Using VASP with r2SCAN, we calculated the mean nearest-neighbour distance and formation energy for 18 crystals of three elements. The table shows what came out.

\begin{tabular}{lrr}
\hline
crystal & mean nearest-neighbour distance (Å) & formation energy (eV/atom) \\
\hline
MgSnO2 (R3m) & 2.052 & -1.8228 \\
ThSc3As4 (Pm-3m) & 2.842 & -1.5337 \\
Pb2Sb2O7 (Fd-3m) & 2.102 & -1.4821 \\
Mg3CdS4 (Cm) & 2.458 & -1.4437 \\
KInS2 (R-3m) & 2.789 & -1.1314 \\
ZnCdSe2 (P3m1) & 2.508 & -0.7687 \\
Li2PdI6 (I4/mmm) & 2.957 & -0.6430 \\
Zr4GeSb7 (Pm) & 2.944 & -0.6418 \\
TaNb3Rh12 (Im-3m) & 2.736 & -0.5923 \\
In5Tl3Te4 (P3m1) & 3.133 & -0.2980 \\
TlAgSe2 (I-42d) & 2.654 & -0.2500 \\
Ga2SbAs3 (P3m1) & 2.500 & -0.1228 \\
GeSnTe4 (Cmc2\_1) & 2.768 & -0.0640 \\
In3Ni3Sn2 (Pm) & 2.613 & -0.0246 \\
In2SbN (Pmn2\_1) & 2.355 & 0.0683 \\
Si2Ge11Sn3 (Pm) & 2.470 & 0.0708 \\
InB4Sb5 (R3m) & 2.334 & 0.3569 \\
B2BiAs (P-4m2) & 2.180 & 0.4497 \\
\hline
\end{tabular}

In this table the formation energy and the mean nearest-neighbour distance are not related in any clear way.